Each row gives one of 7 point defects in crystals that contain zirconium, with the maximum atomic spin moment and maximum gap near the Fermi level calculated with PBE in VASP. All structures come from an earlier relaxation with PBEsol.

| crystal | crystal structure | defect | max. spin moment of an atom (μB) | max. gap near the Fermi level (eV) |
|---|---|---|---|---|
| ZrTiO4 | I-4m2 | Bi-doped, −1% biaxial strain in the (001) plane, cell of 30 atoms | 0.2 | 1.3 |
| ZrHfTi2O8 | Pm | H interstitial, cell of 25 atoms | 0.3 | 2.9 |
| ZrHf2TiO8 | P-42m | Ta-doped, cell of 48 atoms | 0.4 | 3.2 |
| ZrHfO4 | P-4m2 | 6.25% N, −1% biaxial strain in the (001) plane | 0.4 | 3.3 |
| ZrSn3S8 | R-3m | P-doped, cell of 24 atoms | 0.2 | 0.5 |
| ZrHf3O8 | Pmm2 | Hf vacancy (site 2 of 2), cell of 23 atoms | 0.4 | 4.0 |
| ZrO2 | P2_1/c | P-doped, cell of 24 atoms | 0.3 | 1.4 |

The maximum gap near the Fermi level ranges from 0.5 eV for P-doped ZrSn3S8 to 4.0 eV for the Hf vacancy in ZrHf3O8. The maximum atomic spin moment and the maximum gap near the Fermi level mostly rise together across the table. A mean maximum gap near the Fermi level of 3.4 eV holds for the 4 crystals that contain hafnium, and one of 1.1 eV for the others.